We ran LDA calculations in CP2K on 6 crystals of space group Imma that contain sulfur and collected their lattice parameter a and formation energy in the table below.

| crystal | a (Å) | formation energy (eV/atom) |
|---|---|---|
| Ca3GeS | 7.20 | -1.186 |
| TiSnS4 | 6.74 | -0.934 |
| MgZnGeS4 | 7.21 | -0.723 |
| Pb4Se3S | 5.92 | -0.577 |
| Sn4Se3S | 5.82 | -0.452 |
| Ge4Se3S | 5.47 | -0.239 |

The largest lattice parameter a belongs to MgZnGeS4, with 7.21 Å, and the smallest lattice parameter a to Ge4Se3S, with 5.47 Å. If you sort by formation energy, you will see the lattice parameter a fall as the formation energy rises for most of the crystals, though not for every one. For MgZnGeS4 and Ca3GeS the rule breaks down. The formation energy is -0.723 eV/atom for MgZnGeS4 and -1.186 eV/atom for Ca3GeS, while the lattice parameter a is 7.21 Å for MgZnGeS4 and 7.20 Å for Ca3GeS, so the lattice parameter a of MgZnGeS4 is larger. For Ge4Se3S 5.47 Å, Sn4Se3S 5.82 Å, Pb4Se3S 5.92 Å, where one element steps down its group, the lattice parameter a climbs steadily from one member to the next.